The 11 crystals of three elements below are listed with their density, onset of strong absorption and mean nearest-neighbour distance, computed by HSE06 in VASP.

| crystal | structure | density (g/cm³) | onset of absorption above 10 per μm (eV) | mean nearest-neighbour distance (Å) |
|---|---|---|---|---|
| CaHF | half-Heusler | 2.5 | 6.567 | 2.3616 |
| AlCuSe2 | P6_3/mmc | 4.7 | 3.514 | 2.3405 |
| Mg2AsP7 | P1 | 2.8 | 2.857 | 2.2736 |
| LaInO3 | cubic perovskite | 7.1 | 5.350 | 2.2361 |
| AlCuS2 | P6_3/mmc | 3.5 | 3.860 | 2.2158 |
| KNbO3 | R3m | 4.6 | 4.818 | 2.0510 |
| CuBS2 | I-42d | 4.1 | 4.199 | 2.0253 |
| Li3NbO4 | I-43m | 4.0 | 6.160 | 1.9695 |
| Mg2PN3 | Cmc2_1 | 3.1 | 6.443 | 1.7741 |
| Mg3BN3 | P4/mmm | 2.8 | 4.630 | 1.7474 |
| ScB3N4 | Amm2 | 3.4 | 4.032 | 1.5825 |

Within this set, the density gives no useful indication of the onset of strong absorption. The 3 crystals that contain copper have a mean onset of strong absorption of 3.858 eV, the remaining ones 5.107 eV. Of the crystals listed, CaHF has the highest onset of strong absorption (6.567 eV) and Mg2AsP7 the lowest (2.857 eV).